This table gives calculated values of the band gaps for 8 crystals that contain arsenic. The calculations were carried out with LDA in FLEUR MaX-R8.1. Before these calculations, the structures had been relaxed with PBEsol. The mean atomic mass needs no calculation, since it is determined by the formula of each crystal.

\begin{tabular}{lrr}
\hline
crystal & band gap (eV) & mean atomic mass (u) \\
\hline
In2AsN (P-4m2) & 0.00 & 79.64 \\
Al3GaSb2As2 (Amm2) & 0.33 & 68.00 \\
In3Sb2As (Imm2) & 0.00 & 110.48 \\
CaNi2As2 (I4/mmm) & 0.00 & 61.46 \\
Al5SbAs4 (I-4m2) & 1.07 & 55.64 \\
Al2AsP (Pmn2\_1) & 1.55 & 39.96 \\
NbAs (WC type) & 0.00 & 83.91 \\
AlInAsP (Pmm2) & 0.91 & 61.92 \\
\hline
\end{tabular}

As a rule, though not without exceptions, the crystals whose band gap is larger are those whose mean atomic mass is lower. A case that does not fit is that of Al3GaSb2As2 and CaNi2As2. The band gap is 0.33 eV for Al3GaSb2As2 and 0.00 eV for CaNi2As2, and the mean atomic mass is 68.00 u and 61.46 u, so the crystal with the larger band gap here has the higher mean atomic mass. If the table is divided into the 4 crystals that contain aluminium and the others, the mean band gap of the two groups is 0.97 eV and 0.00 eV respectively.